### Fermi velocity and longitudinal speed of sound across crystals of two elements

For 9 crystals of two elements we have calculated the Fermi velocity and longitudinal speed of sound with PBEsol, using VASP, and the results are collected in the following table.

```
crystal,mean Fermi velocity (×10⁵ m/s),longitudinal speed of sound (km/s)
CoRu (P4/mmm),4.016,6.88
PtMo (Pmma),3.783,5.64
MnCu3 (Cu3Au type),3.150,5.08
Nb3W (P4/mmm),5.612,4.86
NiGe2 (fluorite),8.007,4.77
TaGe (rock salt),5.992,4.61
ZrHf (R-3m),4.734,3.87
Hf2Au (I4/mmm),4.957,3.85
Li2Pt (P6/mmm),8.015,3.66
```

The table suggests that the Fermi velocity generally runs against the longitudinal speed of sound: crystals whose longitudinal speed of sound is higher mostly have a Fermi velocity that is lower. The tendency does not hold for NiGe2 and Hf2Au. With a higher longitudinal speed of sound (4.77 km/s against 3.85 km/s), NiGe2 still has a higher Fermi velocity (8.007 ×10⁵ m/s against 4.957 ×10⁵ m/s).

Compare Nb3W with NiGe2: their longitudinal speed of sound is almost the same, 4.86 km/s against 4.77 km/s, while their Fermi velocity stands well apart, 5.612 ×10⁵ m/s against 8.007 ×10⁵ m/s. Of the crystals in the table, CoRu has the highest longitudinal speed of sound, 6.88 km/s, and Li2Pt the lowest, 3.66 km/s.